# Silicon vacancies in crystals that contain silicon, calculated outward shift of the neighbours and defect formation energy

The table lists the outward shift of the neighbours and defect formation energy of 11 silicon vacancies in crystals that contain silicon, calculated with PBEsol in VASP.

| crystal | crystal structure | defect | mean outward shift of neighbours (Å) | defect formation energy (eV) |
|---|---|---|---|---|
| Si4SnC5 | R3m | Si vacancy (site 1 of 4), cell of 39 atoms | 0.24 | 7.40 |
| Si2GeN4 | Imma | Si vacancy (6-fold site), cell of 27 atoms | 0.18 | 9.22 |
| SiGeO4 | Cmmm | Si vacancy, cell of 23 atoms | 0.12 | 14.27 |
| BaSi6N8O | Imm2 | Si vacancy (next to 3 N and 1 O), cell of 31 atoms | 0.09 | 11.77 |
| SrCaSi | Pnma | Si vacancy, cell of 23 atoms | 0.06 | 2.51 |
| NiPtSi2 | P4mm | Si vacancy (next to 2 Ni, 4 Pt and 4 Si), cell of 31 atoms | −0.05 | 0.71 |
| W2MoSi6 | C222 | Si vacancy (next to 1 Mo, 5 Si and 4 W), cell of 35 atoms | −0.06 | 1.37 |
| Ti2TaNbSi8 | Cm | Si vacancy (site 5 of 6), cell of 23 atoms | −0.07 | 0.02 |
| ZrCuSi2 | P4/nmm | Si vacancy (4-fold site), cell of 31 atoms | −0.07 | 2.52 |
| Si2GeSn | Pmm2 | Si vacancy (next to 4 Sn), cell of 23 atoms | −0.42 | 1.23 |
| Si4GeSn3 | P3m1 | Si vacancy (site 3 of 4), cell of 31 atoms | −0.55 | 1.62 |

The outward shift of the neighbours and the defect formation energy tend to increase together across the table. The Si vacancy in NiPtSi2 departs from this tendency: its outward shift of the neighbours is larger than that of the Si vacancy in Si4GeSn3 (−0.05 Å against −0.55 Å), yet its defect formation energy is lower (0.71 eV against 1.62 eV). The outward shift of the neighbours ranges from −0.55 Å for the Si vacancy in Si4GeSn3 to 0.24 Å for the Si vacancy in Si4SnC5. Averaged over the 3 crystals that contain tin, the outward shift of the neighbours is −0.24 Å. Over the other crystals it is 0.02 Å. All defects are neutral, and their energies refer to atoms exchanged with the pure elements.